Computed minimum direct gaps for crystals that contain germanium

We computed the minimum direct gaps of 9 crystals that contain germanium at the HSE06 level in VASP, and the table gathers the values. The mean atomic mass is not produced by the calculations but is fixed by the formula.

| crystal | minimum direct gap (eV) | mean atomic mass (u) |
|---|---|---|
| Ge2TeSe (R3m) | 0.9 | 88.0 |
| GeO2 (P1) | 5.7 | 34.9 |
| GeSn4Te5 (I4) | 0.7 | 118.5 |
| GeSnO4 (I-4) | 5.0 | 42.6 |
| MgAg2GeSe2S2 (Fmm2) | 1.5 | 66.8 |
| In2GeTe (I-42d) | 0.4 | 107.5 |
| Cu2HgGeS4 (I-42m) | 1.2 | 66.1 |
| La2MgGeO6 (R-3) | 6.3 | 47.1 |
| Ge3N4 (P6_3/m) | 3.8 | 39.1 |

Crystals with a larger minimum direct gap mostly show a lower mean atomic mass, although not every pair need follow this. La2MgGeO6 and Ge3N4 run against this pattern. La2MgGeO6 has the larger minimum direct gap (6.3 eV vs. 3.8 eV), and still its mean atomic mass, 47.1 u, is higher than the 39.1 u found for Ge3N4.

It should be kept in mind that calculations like these do not show whether each of these crystals can be made, and some have so far existed only on paper.